**Computed work function and surface energy across films with (010) faces**

We report the work function and surface energy of 6 films with (010) faces. The values were obtained from LDA calculations in Quantum ESPRESSO.

| crystal | crystal structure | film | work function (eV) | surface energy (J/m²) |
|---|---|---|---|---|
| Fe2Co(010) | Cmmm | 17.6 Å | 5.214 | 2.91 |
| Li2TaSbN4(010) | C2/m | 4.6 Å | 4.924 | 2.35 |
| CuAuSn2(010) | Pnnm | 7.2 Å | 4.545 | 0.89 |
| TiSi(010) | Cmmm | 4.1 Å | 3.899 | 1.36 |
| BaSrCuO3(010) | Imm2 | 4.0 Å | 3.436 | 0.94 |
| CaSn(010) | Cmcm | 22.6 Å | 2.758 | 0.50 |

Fe2Co(010) shows the highest surface energy, 2.91 J/m². At the other end, CaSn(010) has the lowest surface energy, 0.50 J/m². In most cases, the crystals with the larger work function also have the higher surface energy. A departure from this pattern appears for CuAuSn2(010) and TiSi(010). The work function is larger for CuAuSn2(010) (4.545 eV) than for TiSi(010) (3.899 eV), yet the surface energy is lower for CuAuSn2(010) (0.89 J/m²) than for TiSi(010) (1.36 J/m²).